Calculations with PBEsol in the unnamed code gave distance to the site's neighbours and change in volume per atom for 9 gallium-doped crystals. The table collects the results.

\begin{tabular}{lrrrr}
\hline
crystal & crystal structure & defect & mean distance to neighbours (Å) & change in volume (\%) \\
\hline
Cu2Sb & P4/nmm & Ga-doped, cell of 24 atoms & 2.649 & -2.026 \\
Si5Sn3 & Amm2 & Ga-doped, cell of 32 atoms & 2.480 & -1.585 \\
AlIn6As7 & Cm & Ga-doped, cell of 28 atoms & 2.482 & -1.507 \\
In6As5P & P3m1 & Ga-doped, cell of 48 atoms & 2.472 & -0.866 \\
CoPtO2 & R-3m & Ga-doped, cell of 28 atoms & 2.025 & -0.013 \\
Au5Sn & R32 & Ga-doped, cell of 24 atoms & 2.921 & 0.100 \\
BaNiO2 & Cmcm & Ga-doped, cell of 32 atoms & 1.943 & 0.677 \\
B4C & R-3m & Ga-doped, cell of 60 atoms & 1.830 & 1.330 \\
Si2Ge3SnN8 & Pm & Ga-doped, cell of 42 atoms & 1.944 & 1.883 \\
\hline
\end{tabular}

The distance to the site's neighbours and the change in volume per atom tend to move in opposite directions in this table. Compare Ga-doped Au5Sn with Ga-doped Si5Sn3. The distance to the site's neighbours of Ga-doped Au5Sn is larger: 2.921 Å against 2.480 Å. The change in volume per atom of Ga-doped Au5Sn is larger: 0.100 % against −1.585 %. The change in volume per atom is largest for Ga-doped Si2Ge3SnN8 (1.883 %). It is smallest for Ga-doped Cu2Sb (−2.026 %).